### Films that contain copper: work function and surface energy

Calculations with r2SCAN in the unnamed code provide the work function and surface energy of the 10 films that contain copper shown in the table below.

```
crystal	crystal structure	film	work function (eV)	surface energy (J/m²)
Ba2YCu3O6(101)	P4/mmm	11.1 Å	3.6	1.079
CuSe(110)	zinc blende	7.6 Å	5.7	0.487
NiCu5(100)	C2/m	18.4 Å	4.9	1.635
CuAuPdSn2(11-20)	P3m1	8.9 Å	4.6	0.735
SrCu2Sb2(110)	P4/nmm	6.8 Å	4.1	0.639
Al3Cu2(11-20)	P-3m1	8.2 Å	4.5	1.098
AlCu(100)	C2/m	3.8 Å	4.4	1.402
Al2CuIr(110)	Cmme	4.3 Å	4.8	1.760
TaAlCu2(110)	P4/mmm	4.0 Å	4.3	1.848
CuAg2Sn(100)	Pmn2_1	6.9 Å	4.5	0.765
```

Of the crystals listed, TaAlCu2(110) has the highest surface energy, at 1.848 J/m², and CuSe(110) the lowest surface energy, at 0.487 J/m². Within this set of crystals, the work function does not appear to depend on the surface energy in any systematic way. The mean surface energy is 1.527 J/m² among the 4 crystals that contain aluminium and 0.890 J/m² among those that do not.